Calculated formation energy and density of crystals that contain phosphorus

The values in this table come from PBE+D3(BJ) calculations in CP2K and cover the formation energy and density of 10 crystals that contain phosphorus.

```
crystal	structure	formation energy (eV/atom)	density (g/cm³)
AlB5P3N3	C2	-0.355	2.062
SiP2	Pa-3	-0.238	3.273
In5AsP4	Imm2	-0.217	4.863
In4AsP3	Amm2	-0.190	4.909
Ga2PN	P-4m2	-0.287	4.917
GaSb2As2P	Imm2	0.191	5.083
GaIn3Sb2P2	Fmm2	-0.105	5.192
In4As3P	Cm	-0.158	5.311
In4SbAs2P	I-4	-0.138	5.348
In2TlP3	P3m1	-0.041	5.509
```

The formation energy ranges from -0.355 eV/atom for AlB5P3N3 to 0.191 eV/atom for GaSb2As2P. Where the density is higher, the formation energy is mostly higher too. The tendency does not hold between In4SbAs2P and GaSb2As2P: the density is 5.348 g/cm³ for In4SbAs2P and 5.083 g/cm³ for GaSb2As2P, but the formation energy is -0.138 eV/atom for In4SbAs2P and 0.191 eV/atom for GaSb2As2P, so In4SbAs2P has the lower formation energy.